## Substitution energy, maximum gap near the Fermi level and distance to the site's neighbours of point defects in crystals that contain carbon

This table lists the substitution energy, maximum gap near the Fermi level and distance to the site's neighbours of 8 point defects in crystals that contain carbon. All values were calculated with r2SCAN in the unnamed plane-wave code.

| crystal | crystal structure | defect | substitution energy (eV) | max. gap near the Fermi level (eV) | mean distance to neighbours (Å) |
|---|---|---|---|---|---|
| SiC | P6_3mc | Sn-doped, cell of 72 atoms | 8.649 | 1.214 | 2.28 |
| SrC2 | I4/mmm | Ba-doped, cell of 24 atoms | 0.352 | 1.998 | 3.02 |
| MnCN2 | R-3m | O-doped, cell of 32 atoms | 0.195 | 1.780 | 1.21 |
| AgBC4N4 | P-43m | Se-doped, cell of 40 atoms | 2.874 | 2.508 | 1.69 |
| BC2N | P222_1 | P-doped, −0.8% biaxial strain in the (010) plane, cell of 32 atoms | 4.230 | 1.701 | 1.75 |
| CdCN2 | R-3m | Al-doped, cell of 64 atoms | 2.744 | 2.259 | 1.71 |
| Sc4C3 | I-43d | Ge-doped, cell of 28 atoms | 1.210 | 0.426 | 2.51 |
| Ge3C5 | P-43m | As-doped, cell of 64 atoms | 1.977 | 1.257 | 1.94 |

The substitution energy ranges from 0.195 eV for O-doped MnCN2 to 8.649 eV for Sn-doped SiC. Sorting by substitution energy does not put the crystals in any recognisable order of maximum gap near the Fermi level.